For 13 crystals that contain nitrogen, mean nearest-neighbour distances were calculated with PBEsol, using VASP 6.6.1. The table gives the results. Mean atomic mass is a property of the formula, not a result of these runs.

```
crystal             mean atomic mass (u)  mean nearest-neighbour distance (Å)
LaInN2 (P4/mmm)                       70                               2.4634
YIn3N4 (Pmmm)                         61                               2.3332
Pt4As7N (R3)                         110                               2.3251
Zr3CN (R32)                           60                               2.2730
HfVSiN (R3m)                          68                               2.2056
HfTi2Nb2N5 (R-3m)                     53                               2.1505
ZrHfTi3N5 (Imm2)                      48                               2.1499
HfMoN (I-4m2)                         96                               2.1430
Hf3Nb2SiN6 (P-3m1)                    69                               2.1387
Sc2ZnGeN4 (P-6m2)                     35                               2.0341
ScGaN2 (Pna2_1)                       36                               1.9784
Li2Cu2NCl (Immm)                      32                               1.9363
RbCSN (Pbcm)                          36                               1.7692
```

- The mean nearest-neighbour distance ranges from 1.7692 Å for RbCSN to 2.4634 Å for LaInN2.
- Mean atomic mass and mean nearest-neighbour distance tend to rise together. A higher mean atomic mass usually comes with a larger mean nearest-neighbour distance.
- Against the trend, HfMoN has a higher mean atomic mass than YIn3N4, 96 u against 61 u, and a mean nearest-neighbour distance that is smaller, 2.1430 Å against 2.3332 Å.

Calculations of this kind do not show whether all these crystals can be made. Some exist only on paper.